All values in the table below are results of calculations with PBE in VASP 6.6.1. They give the lattice parameter a, band gap and density of 10 crystals of space group P31m that contain phosphorus.

| crystal | a (Å) | band gap (eV) | density (g/cm³) |
|---|---|---|---|
| Ca3Zn6Bi2As3P | 7.477 | 0.00 | 5.6 |
| In6As3P2N | 7.227 | 0.00 | 5.3 |
| In6Sb3As2P | 7.788 | 0.00 | 5.3 |
| Ga6Sb3AsP2 | 7.207 | 0.00 | 4.9 |
| Ga6As3P2N | 6.674 | 0.00 | 4.9 |
| B6Sb2PN3 | 5.388 | 0.00 | 4.8 |
| AlGa2In3As3P3 | 7.128 | 0.00 | 4.6 |
| AlIn5P6 | 7.185 | 0.87 | 4.3 |
| B6SbP2N3 | 5.194 | 0.00 | 4.1 |
| Al5GaP6 | 6.730 | 1.70 | 2.6 |

Crystals with a higher density tend to have a larger lattice parameter a as well. A counterexample is provided by Ga6As3P2N and AlIn5P6. The density is 4.9 g/cm³ for Ga6As3P2N and 4.3 g/cm³ for AlIn5P6, so that of Ga6As3P2N is higher. The lattice parameter a is 6.674 Å for Ga6As3P2N and 7.185 Å for AlIn5P6, so that of Ga6As3P2N is smaller. Likewise, B6Sb2PN3 has a higher density than Al5GaP6, at 4.8 g/cm³ compared with 2.6 g/cm³, but the lattice parameter a of B6Sb2PN3 (5.388 Å) is smaller than that of Al5GaP6 (6.730 Å). The largest lattice parameter a in the table belongs to In6Sb3As2P, with 7.788 Å, and the smallest to B6SbP2N3, with 5.194 Å. Of the crystals listed, 4 contain nitrogen. Their mean lattice parameter a is 6.121 Å, while that of the others is 7.253 Å.